## Density, longitudinal speed of sound and lattice parameter a of crystals of space group P4/nmm that contain nitrogen

The table below lists the density, longitudinal speed of sound and lattice parameter a of 9 crystals of space group P4/nmm that contain nitrogen, all calculated with PET-OMAD-S in UPET.

| crystal | density (g/cm³) | longitudinal speed of sound (km/s) | a (Å) |
|---|---|---|---|
| TiWN | 11.5 | 5.5 | 2.990 |
| VRuN | 9.0 | 7.5 | 2.803 |
| TiTa2N | 12.8 | 4.8 | 3.101 |
| VWN | 12.7 | 6.2 | 2.975 |
| YInN2 | 7.1 | 6.5 | 3.408 |
| TaVN | 12.0 | 6.3 | 3.045 |
| RuWN | 14.5 | 5.9 | 2.772 |
| HfTaN | 14.6 | 4.3 | 3.073 |
| ScInN2 | 6.6 | 7.1 | 3.229 |

The density and the longitudinal speed of sound mostly move in opposite directions here, with a higher density usually meaning a lower longitudinal speed of sound. Compare VWN with TiWN: the density is 12.7 g/cm³ for VWN and 11.5 g/cm³ for TiWN, so VWN has the higher density. Even so, its longitudinal speed of sound of 6.2 km/s is higher than the 5.5 km/s of TiWN.